Entries: 14 films with (010) faces. For each, density of states near the Fermi level and maximum atomic spin moment as calculated with PBE (GPAW 26.7.0).

```
crystal          crystal structure                     film  DOS within 0.2 eV of the Fermi level (states/eV per atom)  max. spin moment of an atom (μB)
ZrTiCrN3(010)                 Imm2                    6.6 Å                                                       0.36                               2.7
TiTaO4(010)                   Cmmm                   10.2 Å                                                       0.43                               0.5
Zn2CrTe3(010)                 Imm2                   13.2 Å                                                       0.43                               3.4
Fe2Sb3P(010)                     –   13 Å, P at the surface                                                       0.59                               0.8
ZrHfTi2Si4(010)                  –  10 Å, Zr at the surface                                                       0.64                               0.1
TiNi4Si2Ge(010)                  –  12 Å, Ti at the surface                                                       0.66                               0.2
Fe2SnSb3(010)                    –  13 Å, Sn at the surface                                                       0.80                               1.6
FeCo(010)                     Cmmm                    6.1 Å                                                       0.81                               2.8
FeCoB(010)                    Ima2                   10.1 Å                                                       0.85                               2.6
NbMnP(010)                    Pnma                    5.4 Å                                                       0.88                               2.9
Fe3Sn2Sb4(010)                   –  10 Å, Sn at the surface                                                       0.91                               1.9
Nb5Mn3Fe2(010)                   –  11 Å, Fe at the surface                                                       1.03                               1.7
Co9Cu(010)                    Amm2                    6.3 Å                                                       1.12                               1.9
FeCo2Pt3(010)                 C2/m                    5.7 Å                                                       1.19                               3.2
```

Density of states near the Fermi level versus maximum atomic spin moment: no discernible pattern. The largest maximum atomic spin moment belongs to Zn2CrTe3(010) (3.4 μB) and the smallest to ZrHfTi2Si4(010) (0.1 μB).